10 films with (100) faces that contain nickel. Columns: density of states near the Fermi level, net spin moment per atom and work function. Values calculated with PBE, run in SIESTA. Before the runs, all structures had been relaxed with PBEsol.

| crystal | crystal structure | film | DOS within 0.2 eV of the Fermi level (states/eV per atom) | net moment per atom (μB) | work function (eV) |
|---|---|---|---|---|---|
| Fe3Co2Ni(100) | Cmmm | 5.7 Å | 1.0 | 2.1 | 4.479 |
| CoNiPt(100) | P4/nmm | 6.6 Å | 1.3 | 1.0 | 4.393 |
| Fe5Ni2(100) | C2/m | 12.2 Å | 1.0 | 2.0 | 4.233 |
| MnGaNi2(100) | I4/mmm | 7.5 Å | 0.7 | 1.1 | 4.226 |
| CoNiCu(100) | I4mm | 6.2 Å | 1.1 | 0.8 | 4.212 |
| InNi3Pd(100) | – | 7 Å, In at the surface | 1.4 | 0.4 | 4.208 |
| Ni6Pt(100) | C2/m | 5.0 Å | 1.7 | 0.7 | 4.158 |
| Ni2Cu(100) | I4/mmm | 3.7 Å | 1.2 | 0.4 | 4.061 |
| Fe4Ni(100) | C2/m | 5.7 Å | 1.0 | 2.4 | 3.739 |
| Mn2Ni3Pd(100) | – | 8 Å, Mn at the surface | 0.9 | 1.7 | 3.275 |

In this set, net spin moment per atom does not follow work function in any clear way.